Calculated values of substitution energy and distance to the site's neighbours are given below for 20 tin-doped crystals that contain oxygen. All were obtained with PBEsol in VASP.

```
crystal    crystal structure                      defect  substitution energy (eV)  mean distance to neighbours (Å)
HfTiCO                   R3m  Sn-doped, cell of 28 atoms                      4.56                           2.3994
GaInO3                   R32  Sn-doped, cell of 40 atoms                      0.62                           2.1117
HfSiO4              I4_1/amd  Sn-doped, cell of 36 atoms                      6.69                           2.1934
ScAl2GaO6                 R3  Sn-doped, cell of 40 atoms                      5.75                           2.2207
ScZnAlO4                 R3m  Sn-doped, cell of 28 atoms                      5.63                           2.0839
LiMnO2                  Pmmn  Sn-doped, cell of 32 atoms                      1.97                           2.0354
LaFeSb2O6                 R3  Sn-doped, cell of 30 atoms                      0.32                           2.4313
Li2TaNbO6                 R3  Sn-doped, cell of 40 atoms                      6.70                           2.0801
In2O3                   R-3c  Sn-doped, cell of 30 atoms                      0.24                           2.1315
MgZnO2                  P3m1  Sn-doped, cell of 36 atoms                      1.55                           2.2117
GaInCu2O4              P-3m1  Sn-doped, cell of 32 atoms                      1.26                           2.1551
PbAs2O6                P-31m  Sn-doped, cell of 27 atoms                      0.42                           2.0641
FeBO3                   R-3c  Sn-doped, cell of 40 atoms                     -1.20                           2.0630
MgO                rock salt  Sn-doped, cell of 32 atoms                      6.06                           2.3127
HfWO4                   Cmmm  Sn-doped, cell of 24 atoms                     -0.90                           2.1695
AlGaIn2O6                 R3  Sn-doped, cell of 40 atoms                      1.69                           2.0876
Sc2Si2O7               Fd-3m  Sn-doped, cell of 44 atoms                      6.99                           2.0962
SrTiO3                I4/mcm  Sn-doped, cell of 40 atoms                      4.85                           2.0324
ScAlBi2O6                R-3  Sn-doped, cell of 40 atoms                      0.55                           2.3016
FeSbO3                   R3c  Sn-doped, cell of 30 atoms                      0.13                           2.1310
```

Values of the distance to the site's neighbours range from 2.0324 Å for Sn-doped SrTiO3 to 2.4313 Å for Sn-doped LaFeSb2O6. For the crystals listed, the distance to the site's neighbours shows no clear dependence on the substitution energy. A mean distance to the site's neighbours of 2.2541 Å is obtained for the 3 crystals that contain hafnium, compared with 2.1500 Å for the rest. Only neutral defects are considered. Atoms are taken to be exchanged with the pure elements.